# The Fermi velocity and volume per atom of crystals of two elements

For 10 crystals of two elements, the Fermi velocity and volume per atom were calculated with LDA using Quantum ESPRESSO, and the results are collected in the following table.

| crystal | structure | mean Fermi velocity (×10⁵ m/s) | volume per atom (Å³) |
|---|---|---|---|
| VPd3 | Cu3Au type | 2.3 | 13.8 |
| WGe2 | I4/mmm | 4.7 | 14.6 |
| SnP | zinc blende | 5.0 | 27.9 |
| TiGa3 | I4/mmm | 5.6 | 14.7 |
| LaAu | CsCl type | 5.9 | 24.9 |
| TaSi | I-4m2 | 6.1 | 16.1 |
| TiN | rock salt | 7.4 | 9.1 |
| ScAl3 | Cu3Au type | 7.7 | 16.4 |
| ZnAg3 | C2/m | 11.9 | 15.4 |
| GaSi | rock salt | 13.6 | 16.7 |

In this table, the Fermi velocity and the volume per atom show no clear relation to each other. The highest Fermi velocity in the table belongs to GaSi (13.6 ×10⁵ m/s), while VPd3 has the lowest (2.3 ×10⁵ m/s).